### Computed Grüneisen parameter and product of resistivity and mean free path of crystals that contain iridium

This table covers 14 crystals that contain iridium. For each crystal it gives Grüneisen parameter and product of resistivity and mean free path, as calculated with PBEsol in VASP 6.6.1.

| crystal | Grüneisen parameter at 300 K | resistivity × mean free path (×10⁻¹⁶ Ω m²) |
|---|---|---|
| Rh3Ir (Cu3Au type) | 2.34 | 3.6 |
| Al2RhIr (P4/mmm) | 2.01 | 17.7 |
| Pd3Ir (Cu3Au type) | 2.36 | 4.4 |
| Pt3Ir (Cu3Au type) | 2.58 | 4.0 |
| HfIr3 (Cu3Au type) | 2.24 | 7.7 |
| LaIr2 (cubic Laves) | 2.09 | 31.6 |
| AlIr (CsCl type) | 2.07 | 23.3 |
| IrO2 (rutile) | 0.87 | 12.1 |
| IrSn2 (fluorite) | 2.00 | 11.4 |
| LaIr2Si2 (I4/mmm) | 1.58 | 16.5 |
| PdIr (P4/mmm) | 2.52 | 4.8 |
| AgIr3 (Cu3Au type) | 2.97 | 5.0 |
| IrMo (Pmma) | 2.19 | 6.7 |
| CuIr3 (Cu3Au type) | 2.70 | 5.1 |

At 2.97, AgIr3 has the largest Grüneisen parameter in the table. At the other end stands IrO2, with 0.87. In most pairs of crystals, the one with the larger Grüneisen parameter has the smaller product of resistivity and mean free path. One exception is LaIr2. Its Grüneisen parameter of 2.09 exceeds the 0.87 of IrO2. Its product of resistivity and mean free path, 31.6 ×10⁻¹⁶ Ω m², is nevertheless larger than the 12.1 ×10⁻¹⁶ Ω m² of IrO2. The tendency also fails for AgIr3 and Rh3Ir. AgIr3 has the larger Grüneisen parameter, with 2.97 compared with 2.34. Its product of resistivity and mean free path of 5.0 ×10⁻¹⁶ Ω m² is nonetheless larger than the value of 3.6 ×10⁻¹⁶ Ω m² for Rh3Ir.